### Crystals of three elements: calculated bulk modulus and Poisson's ratio

The table lists the bulk modulus and Poisson's ratio of 6 crystals of three elements, calculated with PBE+rVV10L in VASP.

```json
[
  {"crystal": "Ga2AsP", "structure": "P-4m2", "bulk modulus (GPa)": 71.8, "Poisson's ratio": 0.2370},
  {"crystal": "Zn2TeSe", "structure": "P3m1", "bulk modulus (GPa)": 51.4, "Poisson's ratio": 0.3044},
  {"crystal": "Sc3GaSi", "structure": "Pm-3m", "bulk modulus (GPa)": 60.6, "Poisson's ratio": 0.2286},
  {"crystal": "Sc3GaGe", "structure": "Pm-3m", "bulk modulus (GPa)": 59.5, "Poisson's ratio": 0.2378},
  {"crystal": "SiCO4", "structure": "F-43m", "bulk modulus (GPa)": 179.6, "Poisson's ratio": 0.3298},
  {"crystal": "Sc3GaC", "structure": "Pm-3m", "bulk modulus (GPa)": 103.4, "Poisson's ratio": 0.1684}
]
```

In this set, the bulk modulus does not follow the Poisson's ratio in any clear way. Of all entries, SiCO4 has the highest Poisson's ratio (0.3298) and Sc3GaC the lowest Poisson's ratio (0.1684). The 3 crystals that contain scandium have a mean Poisson's ratio of 0.2116. The others have a mean Poisson's ratio of 0.2904. Down the group, Sc3GaC 0.1684, Sc3GaSi 0.2286, Sc3GaGe 0.2378, the Poisson's ratio increases at every step.